For 11 crystals that contain magnesium, the table reports the maximum zone-centre phonon frequency without LO shift and electronic permittivity. These are calculated values: Quantum ESPRESSO 7.5 was used with PBE+D3(BJ) throughout. The mean atomic mass in the table is not a result of the calculations. It follows directly from the chemical formula.

```
crystal,structure,"max. phonon at Γ, no LO shift (cm⁻¹)",mean atomic mass (u),electronic relative permittivity
MgTe,zinc blende,247.47,76,5.6
MgZnI4,P2/m,248.66,100,5.1
MgS,rock salt,255.17,28,5.4
MgI2,CdI2 type,266.84,93,4.4
MgTe,wurtzite,267.45,76,5.6
MgZnCl4,P2/m,330.91,39,3.2
MgCl2,R-3m,346.12,32,2.9
MgF2,CdI2 type,400.06,21,1.9
MgO,rock salt,403.61,20,3.2
MgCl2,Pmma,450.96,32,2.9
MgO,P6_3/mmc,547.43,20,3.0
```

- In most cases, a crystal whose electronic permittivity is higher has a maximum zone-centre phonon frequency without LO shift that is lower, although there are exceptions.
- MgO (P6_3/mmc) and MgF2 go against this tendency. The electronic permittivity of MgO (P6_3/mmc) (3.0) is higher than that of MgF2 (1.9), yet its maximum zone-centre phonon frequency without LO shift (547.43 cm⁻¹) is higher than the maximum zone-centre phonon frequency without LO shift of MgF2 (400.06 cm⁻¹).
- For the 3 crystals in the table that contain chlorine, the electronic permittivity averages 3.0, while the remaining crystals average 4.3.